Computed band gaps for a set of crystals of space group Cmcm that contain oxygen

The band gaps shown for these 12 crystals of space group Cmcm that contain oxygen are calculated values, obtained with PBE in GPAW. The mean atomic mass column is read off the formula, not computed in the runs.

```
crystal  band gap (eV)  mean atomic mass (u)
MgHf2O5          4.781                  57.7
Y3TaO7           3.495                  50.9
SrMgTeO          1.677                  63.9
KAuO2            1.440                  67.0
ZnSn2O5          0.856                  47.8
VCrO4            0.635                  27.8
TiFe2O5          0.455                  29.9
SrCdTeO          0.287                  85.9
InCd2O           0.000                  88.9
CrCoO4           0.000                  29.2
CaCuTeO          0.000                  61.8
CaCuO2           0.000                  33.9
```

No clear link between mean atomic mass and band gap emerges from these rows.